Data: maximum gap near the Fermi level and maximum atomic spin moment of 10 point defects in crystals that contain fluorine, each value calculated in GPAW 26.7.0 with HSE06@PBE. The structures used here are those relaxed with PBE.

| crystal | crystal structure | defect | max. gap near the Fermi level (eV) | max. spin moment of an atom (μB) |
|---|---|---|---|---|
| MgF2 | Imma | F interstitial, cell of 25 atoms | 5.3 | 0.38 |
| LiF | I4/mmm | Hg-doped, +0.5% biaxial strain in the (001) plane, cell of 32 atoms | 4.0 | 0.36 |
| BaSrCl2F2 | Imma | Se-doped, cell of 24 atoms | 3.8 | 0.35 |
| LiPF6 | R-3 | Li interstitial, +3% biaxial strain in the (0001) plane, cell of 33 atoms | 4.9 | 0.34 |
| BaIF | P4/nmm | Te-doped, cell of 24 atoms | 3.1 | 0.33 |
| RhF3 | R-3c | 4.17% O | 1.9 | 0.27 |
| Cs2Tl2Cl3F3 | R3m | Si-doped, cell of 30 atoms | 1.5 | 0.26 |
| NaSb3F10 | P6_3 | Pb-doped, cell of 28 atoms | 3.8 | 0.26 |
| KBe2BO3F2 | R32 | Ge-doped, cell of 36 atoms | 3.5 | 0.20 |
| Y2P3H6F3 | P321 | P interstitial, cell of 43 atoms | 2.2 | 0.19 |

Crystals with a larger maximum atomic spin moment mostly have a larger maximum gap near the Fermi level as well. An exception: RhF3 with 4.17% O, with a larger maximum atomic spin moment than Ge-doped KBe2BO3F2 (0.27 μB against 0.20 μB), has a maximum gap near the Fermi level of 1.9 eV, which is smaller than the 3.5 eV of Ge-doped KBe2BO3F2. In the table, the F interstitial in MgF2 has the largest maximum atomic spin moment, at 0.38 μB, and the P interstitial in Y2P3H6F3 has the smallest maximum atomic spin moment, at 0.19 μB.